### Results for point defects in crystals that contain oxygen: maximum gap near the Fermi level and substitution energy

The table lists the calculated maximum gap near the Fermi level and substitution energy of 6 point defects in crystals that contain oxygen. All values were obtained with PBE+D3(BJ) in Quantum ESPRESSO.

| crystal | crystal structure | defect | max. gap near the Fermi level (eV) | substitution energy (eV) |
|---|---|---|---|---|
| HgO | Pnma | F-doped, cell of 32 atoms | 0.6 | -0.7 |
| MgAl2SiO6 | P-3m1 | In-doped, cell of 40 atoms | 2.9 | 4.5 |
| CdH2O2 | P-3m1 | F-doped, −1.6% biaxial strain in the (0001) plane, cell of 30 atoms | 1.6 | -0.1 |
| Sb2O5 | Cmcm | F-doped, cell of 42 atoms | 0.4 | -0.4 |
| SbOF | Pnma | S-doped, cell of 24 atoms | 2.6 | 4.3 |
| Bi2BrClO2 | Imma | Cd-doped, cell of 24 atoms | 2.5 | 2.1 |

Of the crystals listed, In-doped MgAl2SiO6 has the largest maximum gap near the Fermi level (2.9 eV) and F-doped Sb2O5 the smallest maximum gap near the Fermi level (0.4 eV). The substitution energies and maximum gaps near the Fermi level in the table are broadly correlated: crystals with a higher substitution energy mostly show a larger maximum gap near the Fermi level. Counter to this tendency, the maximum gap near the Fermi level of F-doped Sb2O5 (0.4 eV) is smaller than that of F-doped HgO (0.6 eV), even though the substitution energy of F-doped Sb2O5 is higher (-0.4 eV vs -0.7 eV).